## Calculated outward shift of the neighbours and defect formation energy of point defects in crystals that contain selenium

For this report I calculated the outward shift of the neighbours and defect formation energy of 8 point defects in crystals that contain selenium, using MACE-MPA-0+D3(BJ) in MACE 0.3.16, and the results are gathered in the table below.

```json
[
  {"crystal": "BiSbTe2Se", "crystal structure": "R3m", "defect": "Bi-on-Sb antisite, +2.4% biaxial strain in the (0001) plane, cell of 35 atoms", "mean outward shift of neighbours (Å)": 0.04, "defect formation energy (eV)": -0.338},
  {"crystal": "Ga4Te3Se", "crystal structure": "P3m1", "defect": "Te-on-Se antisite, cell of 32 atoms", "mean outward shift of neighbours (Å)": 0.08, "defect formation energy (eV)": 0.433},
  {"crystal": "Sn2Se3S", "crystal structure": "P3m1", "defect": "Sn-on-S antisite, cell of 24 atoms", "mean outward shift of neighbours (Å)": -0.01, "defect formation energy (eV)": 0.962},
  {"crystal": "BeSe", "crystal structure": "wurtzite", "defect": "Be vacancy, −3% biaxial strain in the (0001) plane, cell of 35 atoms", "mean outward shift of neighbours (Å)": -0.10, "defect formation energy (eV)": 1.629},
  {"crystal": "Cd3Se2S", "crystal structure": "Cm", "defect": "S vacancy (site 1 of 2), cell of 35 atoms", "mean outward shift of neighbours (Å)": -0.31, "defect formation energy (eV)": 2.824},
  {"crystal": "WMoSe4", "crystal structure": "P-6m2", "defect": "Se vacancy (next to 3 Mo), cell of 23 atoms", "mean outward shift of neighbours (Å)": -0.02, "defect formation energy (eV)": 2.922},
  {"crystal": "WMoSe2S2", "crystal structure": "Cm", "defect": "S vacancy (site 3 of 4), cell of 23 atoms", "mean outward shift of neighbours (Å)": -0.09, "defect formation energy (eV)": 3.333},
  {"crystal": "Th2SeN2", "crystal structure": "I4/mmm", "defect": "Th vacancy, cell of 24 atoms", "mean outward shift of neighbours (Å)": 0.14, "defect formation energy (eV)": 10.791}
]
```

Knowing the outward shift of the neighbours of a crystal in this table does not say much about its defect formation energy. The Th vacancy in Th2SeN2 comes out with the largest outward shift of the neighbours in the table, 0.14 Å, whilst the S vacancy in Cd3Se2S has the smallest outward shift of the neighbours, -0.31 Å.

Each defect is neutral, and its energy is calculated for atoms exchanged with the pure elements.